Here we have 8 crystals with the hcp structure, and for each one the table lists the density and volume per atom, all calculated with PBE+D3(BJ) in VASP 6.6.1.

| crystal | density (g/cm³) | volume per atom (Å³) |
|---|---|---|
| In | 7.25 | 26.3 |
| Cl | 2.73 | 21.5 |
| Ga | 6.40 | 18.1 |
| Nb | 8.61 | 17.9 |
| Pt | 21.26 | 15.2 |
| Re | 21.11 | 14.7 |
| Cu | 9.28 | 11.4 |
| Ni | 9.26 | 10.5 |

Broadly, crystals with a larger volume per atom have a lower density, though not every pair follows this. Take Pt and Ni, though. The volume per atom of Pt is larger, 15.2 Å³ to 10.5 Å³, but its density, at 21.26 g/cm³, is higher than the 9.26 g/cm³ of Ni.

Look at the mean atomic masses, 195.1 u for Pt and 58.7 u for Ni. Density is that mass over the volume per atom, so the heavier atoms of Pt outweigh its larger volume per atom and make it the denser crystal. Of all the crystals here, Pt gives the highest density, 21.26 g/cm³, and Cl the lowest density, 2.73 g/cm³.